The table covers 7 crystals that contain carbon. Its columns give the density and volume per atom, computed with PBEsol+D3 in VASP. Mean atomic mass comes from the chemical formula alone. No calculation was needed for it.

```
crystal              mean atomic mass (u)  density (g/cm³)  volume per atom (Å³)
SiC (P6_3mc)                        20.05              3.2                  10.3
MgAl2C2 (P-3m1)                     20.46              3.0                  11.2
TiC (WC type)                       29.94              4.8                  10.4
Sc2C (antifluorite)                 33.97              4.0                  14.3
NbC (rock salt)                     52.46              8.0                  10.8
HfC (rock salt)                     95.25             13.1                  12.0
WC (WC type)                        97.93             15.9                  10.2
```

Here density and mean atomic mass mostly rise together. A higher density usually comes with a higher mean atomic mass. Compare SiC and MgAl2C2. SiC has the higher density, 3.2 g/cm³ against 3.0 g/cm³. But its mean atomic mass, 20.05 u, is lower than the 20.46 u of MgAl2C2. Why is MgAl2C2 less dense than SiC, despite heavier atoms? Each atom takes up 11.2 Å³, against 10.3 Å³. The extra room outweighs the extra mass. Density is mass per atom divided by volume per atom. The density ranges from 3.0 g/cm³ for MgAl2C2 to 15.9 g/cm³ for WC.